Crystals that contain copper: density of states near the Fermi level and product of resistivity and mean free path

Below are density of states near the Fermi level and product of resistivity and mean free path for 13 crystals that contain copper. The values were computed with PBEsol, using the unnamed code.

```
crystal,structure,DOS within 0.2 eV of the Fermi level (states/eV per atom),resistivity × mean free path (×10⁻¹⁶ Ω m²)
Ti2CuAg,P4/mmm,1.3,6.44
Ta2CuRu,P4mm,0.5,14.50
CuW3,Cu3Au type,0.5,8.12
TiCuIrW,P4mm,0.7,12.71
NiCuSn,P3m1,0.6,8.26
Cu2Ru,CdI2 type,0.8,6.04
AlCuRu2,I-4m2,1.0,8.77
Ga2CuIr,P4/mmm,0.4,13.78
CaCu2Sb2,P-3m1,0.4,18.54
TiAlCuPt,F-43m,0.4,31.73
TiCuMo,P4/nmm,0.5,11.16
AlCuIrRu,P3m1,0.6,10.12
TaAlNiCu,P4mm,0.7,7.22
```

The table shows a tendency toward a smaller product of resistivity and mean free path in crystals with a higher density of states near the Fermi level. One exception: TiCuIrW, with density of states near the Fermi level 0.7 states/eV per atom, has a product of resistivity and mean free path of 12.71 ×10⁻¹⁶ Ω m², while CuW3, with density of states near the Fermi level 0.5 states/eV per atom, has 8.12 ×10⁻¹⁶ Ω m². So TiCuIrW has the higher density of states near the Fermi level but its product of resistivity and mean free path is larger. Likewise, AlCuRu2 has a higher density of states near the Fermi level than TaAlNiCu (1.0 states/eV per atom against 0.7 states/eV per atom) and still a larger product of resistivity and mean free path (8.77 ×10⁻¹⁶ Ω m² against 7.22 ×10⁻¹⁶ Ω m²).